**Results for crystals that contain silicon: density, volume per atom and formation energy**

The density, volume per atom and formation energy of 20 crystals that contain silicon are listed below. They were computed with VASP, using PBE. The mean atomic mass in the table was not calculated. It is taken from the formula.

| crystal | density (g/cm³) | volume per atom (Å³) | formation energy (eV/atom) | mean atomic mass (u) |
|---|---|---|---|---|
| HfSiO4 (Pmma) | 3.2 | 23.1 | −3.0374 | 45 |
| ZrSiO4 (Cmmm) | 4.8 | 10.5 | −2.8305 | 31 |
| Zr2TiSiO8 (P-4m2) | 5.0 | 10.7 | −2.8184 | 32 |
| KAlSiO4 (P6_3) | 2.5 | 15.0 | −2.7999 | 23 |
| NaAlSi2O6 (C2/c) | 3.2 | 10.4 | −2.7534 | 20 |
| Hf3Rh3Si2Ge (P-6) | 11.2 | 16.1 | −0.9887 | 108 |
| Ti3NbSi4 (Pm) | 4.8 | 15.1 | −0.7308 | 44 |
| ZnSiN2 (P2_1/c) | 4.5 | 11.2 | −0.6925 | 30 |
| ZrSi2 (Cmcm) | 4.9 | 16.8 | −0.6633 | 49 |
| Pd2Si (antifluorite) | 8.5 | 15.7 | −0.6147 | 80 |
| NbW2Si6 (Fmmm) | 8.3 | 14.0 | −0.3855 | 70 |
| Ge2SiN4 (P2_1/m) | 4.5 | 12.0 | −0.3845 | 33 |
| HfTaSiGe (Pmmm) | 11.0 | 17.3 | −0.3022 | 115 |
| MnSi2 (I4/mcm) | 4.9 | 12.5 | −0.2499 | 37 |
| LiCuSi2 (Cmcm) | 3.4 | 15.3 | −0.0839 | 32 |
| ZrSiC2 (R3m) | 4.4 | 13.5 | −0.0059 | 36 |
| SiGe (zinc blende) | 3.8 | 21.9 | 0.0245 | 50 |
| Si2Ge3Pb (I-4m2) | 5.3 | 25.3 | 0.1731 | 80 |
| Si3Ge2Sn3 (Cm) | 4.5 | 26.8 | 0.1835 | 73 |
| Si3GeC (C2/m) | 3.4 | 16.3 | 0.2871 | 34 |

Most crystals with a larger volume per atom also have a higher mean atomic mass. The rule is not strict. The tendency fails for Si3GeC and NbW2Si6. Of the two, Si3GeC has the larger volume per atom, with 16.3 Å³ against 14.0 Å³. But the mean atomic mass of Si3GeC is lower: 34 u against 70 u.